# Calculated shear modulus and density of crystals that contain aluminium

Using MACE 0.3.16 with MACE-MPA-0, we computed shear modulus and density for 14 crystals that contain aluminium. The values follow.

| crystal | structure | shear modulus (GPa) | density (g/cm³) |
|---|---|---|---|
| AlGaSe3 | R-3c | 19.1 | 4.89 |
| Al2GaIn3Sb6 | P-4m2 | 20.5 | 5.05 |
| Al4SbP3 | Amm2 | 37.9 | 2.97 |
| AlCoNO | Pmc2_1 | 42.8 | 4.21 |
| Al2NiCu | Heusler | 51.1 | 5.87 |
| Zr2Ti2Al3Ga | P2/m | 61.3 | 5.05 |
| AlBAsN | P3m1 | 67.0 | 4.13 |
| Al2Rh | P4/mmm | 67.8 | 5.15 |
| AlCoNi | P3m1 | 68.9 | 6.72 |
| AlFeNiRu | F-43m | 71.8 | 7.85 |
| AlCoBi2O6 | P4/mmm | 84.7 | 8.95 |
| ScAlBi2O6 | P4/mmm | 86.8 | 7.87 |
| TiTaAl9Mo | Fmm2 | 93.6 | 5.18 |
| AlFe3C | Pm-3m | 118.3 | 6.53 |

Where the density is higher, the shear modulus is usually higher too. One case against the tendency is Al2GaIn3Sb6 versus AlBAsN: density 5.05 g/cm³ against 4.13 g/cm³, but shear modulus 20.5 GPa against 67.0 GPa, so the shear modulus of Al2GaIn3Sb6 is lower. These calculations say nothing about whether all of the crystals can be made. Some are known only on paper.